Here we collect the density of states near the Fermi level, minimum optical phonon frequency, maximum zone-centre phonon frequency without LO shift and density of 6 crystals of three elements. Every value was calculated with PBE, using CP2K.

\begin{tabular}{lrrrr}
\hline
crystal & DOS within 0.2 eV of the Fermi level (states/eV per atom) & min. optical phonon at Γ (cm⁻¹) & max. phonon at Γ, no LO shift (cm⁻¹) & density (g/cm³) \\
\hline
Ga2FeAu (P4/mmm) & 0.537 & -25.89 & 226 & 11.014 \\
AuSn2Sb (P-3m1) & 0.473 & 51.92 & 115 & 8.264 \\
Li2GaAu (F-43m) & 0.298 & 124.92 & 391 & 7.675 \\
TiVGe4 (F222) & 0.471 & 74.20 & 311 & 6.865 \\
Sc3NbN4 (Pm-3m) & 0.210 & 219.08 & 523 & 5.293 \\
Si2Ge3Sn (P3m1) & 0.048 & 51.50 & 381 & 4.398 \\
\hline
\end{tabular}

On the whole, crystals with a higher density also have a higher density of states near the Fermi level, though not every pair follows this. Li2GaAu goes against this: its density is higher than that of TiVGe4 (7.675 g/cm³ against 6.865 g/cm³), yet its density of states near the Fermi level is lower (0.298 states/eV per atom against 0.471 states/eV per atom). On average, the density is 8.984 g/cm³ for the 3 crystals that contain gold and 5.519 g/cm³ for the rest. The density ranges from 4.398 g/cm³ for Si2Ge3Sn up to 11.014 g/cm³ for Ga2FeAu. The phonon table uses negative numbers for imaginary frequencies. Any such value shows that this form of the structure is not stable.